**Crystals of space group P2/m that contain carbon, lattice parameter b and lattice parameter a**

Here you find 7 crystals of space group P2/m that contain carbon, each with its lattice parameter b and lattice parameter a. These numbers come from LDA calculations run in VASP 6.6.1.

| crystal | b (Å) | a (Å) |
|---|---|---|
| ReMoC2S2 | 3.015 | 4.913 |
| NbVC | 3.016 | 4.699 |
| NbCrC | 2.959 | 4.588 |
| TaNbC | 3.090 | 4.910 |
| ReMoSe2C2 | 3.068 | 5.178 |
| ZrNbC | 3.221 | 5.204 |
| ReMoTe2C2 | 3.151 | 5.547 |

ZrNbC has the largest lattice parameter b of all entries (3.221 Å), while NbCrC has the smallest (2.959 Å). In most cases, the crystal with the larger lattice parameter a also has the larger lattice parameter b. This does not hold for ReMoC2S2 and NbVC. The lattice parameter a of ReMoC2S2 is larger (4.913 Å against 4.699 Å), but its lattice parameter b of 3.015 Å is smaller than the 3.016 Å of NbVC.